# Formation energy, density and volume per atom in a set of crystals that contain iridium

For 11 crystals that contain iridium, the table gives the formation energy, density and volume per atom. These values come from calculations with PBEsol, carried out in VASP 6.6.1.

```
crystal,structure,formation energy (eV/atom),density (g/cm³),volume per atom (Å³)
Ir2W,cubic Laves,0.3165,20.65,15.2
Pd3Ir2,Immm,0.1448,16.37,14.3
Ir7Sb,Fm-3m,0.0688,20.71,14.7
IrRu6,P-3m1,-0.0156,14.11,13.4
IrRu5,P-6m2,-0.0203,14.36,13.4
IrSi,CsCl type,-0.3290,13.82,13.2
Ga6CoIr,Pmn2_1,-0.3359,8.55,16.2
PtIr3Ge4,Pm,-0.4090,14.15,15.6
PdIrSiGe,Pmn2_1,-0.5729,11.11,14.9
Sc3AlIr4,Im-3m,-0.9908,12.50,15.5
ZrIrSi,Pnma,-1.1821,10.91,15.8
```

Of all the crystals listed, Ir2W has the highest formation energy (0.3165 eV/atom) and ZrIrSi the lowest (−1.1821 eV/atom). On the whole, crystals with a higher density also have a higher formation energy, though the pattern is not without exceptions. The tendency does not always hold. For Sc3AlIr4 the density is 12.50 g/cm³, for Ga6CoIr it is 8.55 g/cm³. The formation energy of Sc3AlIr4 is −0.9908 eV/atom, which is lower than the −0.3359 eV/atom of Ga6CoIr. PtIr3Ge4 and IrSi also fail to follow the pattern. The values 14.15 g/cm³ and 13.82 g/cm³ give PtIr3Ge4 the higher density, but PtIr3Ge4 reaches a formation energy of −0.4090 eV/atom, which is lower than the −0.3290 eV/atom of IrSi. Averaged over the 3 crystals that contain silicon, the formation energy comes to −0.6947 eV/atom. For the remaining crystals the mean is −0.1552 eV/atom.